Sheets that contain hafnium, with minimum direct gap, electron affinity and ionisation energy

For each of 8 sheets that contain hafnium, minimum direct gap, electron affinity and ionisation energy are given. These were obtained with r2SCAN+rVV10, run in VASP 6.6.1. The geometries used here come from an earlier relaxation with PBE+D3(BJ).

| crystal | form | minimum direct gap (eV) | electron affinity (eV) | ionisation energy (eV) |
|---|---|---|---|---|
| HfSn3Se8 | 3 layers | 0.62 | 5.78 | 6.3 |
| HfSn2Se6 | 2 layers | 1.13 | 5.61 | 6.2 |
| Hf2SnS6 | 2 layers | 1.87 | 5.53 | 6.9 |
| ZrHf2S6 | 2 layers | 1.90 | 5.27 | 6.7 |
| HfS2 | 4 layers | 2.22 | 5.24 | 6.6 |
| ZrHfSe4 | 3 layers | 0.57 | 5.24 | 5.8 |
| Hf2TeSe3 | 2 layers | 0.15 | 5.14 | 5.3 |
| HfSe2 | 3 layers | 1.71 | 5.10 | 5.8 |

Where the ionisation energy is higher, the minimum direct gap is usually larger as well. Against this trend, the minimum direct gap of HfSn3Se8 (0.62 eV) is smaller than that of HfSe2 (1.71 eV), even though the ionisation energy of HfSn3Se8 (6.3 eV) is higher than that of HfSe2 (5.8 eV).

A mean minimum direct gap of 2.00 eV is found for the 3 crystals that contain sulfur, against 0.84 eV for the rest. HfS2 has the largest minimum direct gap in the table, at 2.22 eV. Hf2TeSe3 has the smallest, at 0.15 eV.